### Calculated densities of states near the Fermi level for crystals of space group I4/mmm that contain germanium

I calculated the densities of states near the Fermi level of 11 crystals of space group I4/mmm that contain germanium with PBE, using GPAW, and collected the results in the following table. The crystal structures used here had been relaxed beforehand with PBEsol. The mean atomic mass in the table was not a result of the calculations but followed directly from the formula of each crystal.

| crystal | mean atomic mass (u) | DOS within 0.2 eV of the Fermi level (states/eV per atom) |
|---|---|---|
| HfCuGe | 105 | 0.27 |
| LaNi2Ge2 | 80 | 0.78 |
| SrNi2Ge2 | 70 | 0.63 |
| BaNi2Ge2 | 80 | 0.62 |
| CaPd2Ge2 | 80 | 0.51 |
| HfAuGe | 149 | 0.27 |
| LaPd2Ge2 | 99 | 0.55 |
| CeNi2Ge2 | 81 | 1.29 |
| WGe2 | 110 | 0.27 |
| CaNi2Ge2 | 61 | 0.61 |
| LaCu2Ge2 | 82 | 0.28 |

I found that a higher mean atomic mass usually went together with a lower density of states near the Fermi level. The trend was broken by CeNi2Ge2 and CaNi2Ge2: although the mean atomic mass of CeNi2Ge2 (81 u) was higher than that of CaNi2Ge2 (61 u), its density of states near the Fermi level (1.29 states/eV per atom) was higher than that of CaNi2Ge2 (0.61 states/eV per atom). Along the series CaNi2Ge2 0.61 states/eV per atom, SrNi2Ge2 0.63 states/eV per atom, BaNi2Ge2 0.62 states/eV per atom, in which one element moved down its group, the density of states near the Fermi level did not follow a single direction.